Below are the maximum gap near the Fermi level and maximum atomic spin moment of 11 bismuth-doped crystals. The values come from PBE calculations done in GPAW 26.7.0, not from measurement.

```
crystal,crystal structure,defect,max. gap near the Fermi level (eV),max. spin moment of an atom (μB)
Si3Ge3N8,Pm,"Bi-doped, cell of 28 atoms",1.0,0.136
HfGeO4,P6_3mc,"Bi-doped, cell of 36 atoms",3.1,0.157
Ga2CdSe4,I-4,"Bi-doped, cell of 35 atoms",1.4,0.164
MgCdS2,R3m,"Bi-doped, cell of 28 atoms",0.8,0.191
MgTe,Cmc2_1,"Bi-doped, +1.5% biaxial strain in the (10-10) plane, cell of 32 atoms",1.5,0.208
BaLi4Se2I2,P4/mmm,"Bi-doped, cell of 36 atoms",0.4,0.241
PbIF,–,"Bi-doped, sheet, cell of 24 atoms",0.9,0.307
Ni2SiO4,spinel,"Bi-doped, cell of 28 atoms",0.9,1.603
CoCl2,I-42d,"Bi-doped, cell of 30 atoms",0.7,2.263
MnSiN2,Pna2_1,"Bi-doped, cell of 32 atoms",0.8,3.948
MnZn2Te3,Imm2,"Bi-doped, cell of 36 atoms",0.7,4.053
```

As a rule, the maximum gap near the Fermi level tends to be smaller where the maximum atomic spin moment is larger. Against the tendency, the maximum gap near the Fermi level of Bi-doped MnSiN2 is larger than that of Bi-doped BaLi4Se2I2 (0.8 eV against 0.4 eV), even though Bi-doped MnSiN2 has the larger maximum atomic spin moment (3.948 μB against 0.241 μB). The maximum gap near the Fermi level ranges from 0.4 eV for Bi-doped BaLi4Se2I2 to 3.1 eV for Bi-doped HfGeO4.